### Table of formation energy and maximum zone-centre phonon frequency without LO shift for crystals that contain arsenic

This section reports formation energy and maximum zone-centre phonon frequency without LO shift of 13 crystals that contain arsenic, computed with PBE in GPAW.

| crystal | structure | formation energy (eV/atom) | max. phonon at Γ, no LO shift (cm⁻¹) |
|---|---|---|---|
| Ca6AsPCl6 | P4/mmm | −2.045 | 280.18 |
| AlGaBiAs | R3m | −0.109 | 332.93 |
| In4SbAsP2 | Cm | −0.199 | 301.65 |
| GaInAsP | P3m1 | −0.295 | 328.91 |
| Cd2AsBr | P3m1 | −0.377 | 194.47 |
| Na3Li3As2 | P3m1 | −0.498 | 329.95 |
| CaGa2As2 | R-3m | −0.638 | 268.85 |
| Hf3As2S3 | P-62m | −1.099 | 375.74 |
| In3AsP2 | P3m1 | −0.249 | 311.00 |
| MgHfAs2 | I-42d | −0.496 | 237.15 |
| In4As3P | P-43m | −0.248 | 282.55 |
| As2Te2S | C2/m | −0.007 | 254.84 |
| Na2PdAs2 | Cmcm | −0.438 | 277.22 |

Sorting the crystals by maximum zone-centre phonon frequency without LO shift gives no systematic ordering of the formation energy. The maximum zone-centre phonon frequency without LO shift of Ca6AsPCl6 (280.18 cm⁻¹) is close to that of Na2PdAs2 (277.22 cm⁻¹), while their formation energies differ markedly: −2.045 eV/atom against −0.438 eV/atom.